Formation energy, volume per atom, band gap and density in crystals of four elements

The formation energy, volume per atom, band gap and density of 6 crystals of four elements follow. They were calculated with VASP 6.6.1, using r2SCAN.

| crystal | formation energy (eV/atom) | volume per atom (Å³) | band gap (eV) | density (g/cm³) |
|---|---|---|---|---|
| Ga4TeSeO4 (Cmmm) | -1.005 | 14.20 | 0.000 | 6.4 |
| Zr3NbMo2N6 (Cm) | -1.227 | 11.49 | 0.000 | 7.7 |
| HfWCN (R3m) | -0.817 | 11.08 | 0.000 | 14.5 |
| Cu3AgSb4S8 (Pm) | -0.306 | 21.61 | 0.917 | 5.0 |
| Y2Sc3In3N8 (Pm) | -1.269 | 12.75 | 1.295 | 6.3 |
| Cs2LiInCl6 (R-3m) | -1.955 | 28.19 | 3.984 | 3.5 |

Of all entries, HfWCN has the highest density: 14.5 g/cm³. At the other end is Cs2LiInCl6, with 3.5 g/cm³. As a rule, the density is lower where the volume per atom is larger. The rule is not strict. Compare Ga4TeSeO4 and Y2Sc3In3N8. The volume per atom of Ga4TeSeO4 is larger: 14.20 Å³ against 12.75 Å³. But its density is higher: 6.4 g/cm³ against 6.3 g/cm³. Crystals that contain nitrogen: 3 entries, mean density 9.5 g/cm³. All others: mean density 5.0 g/cm³.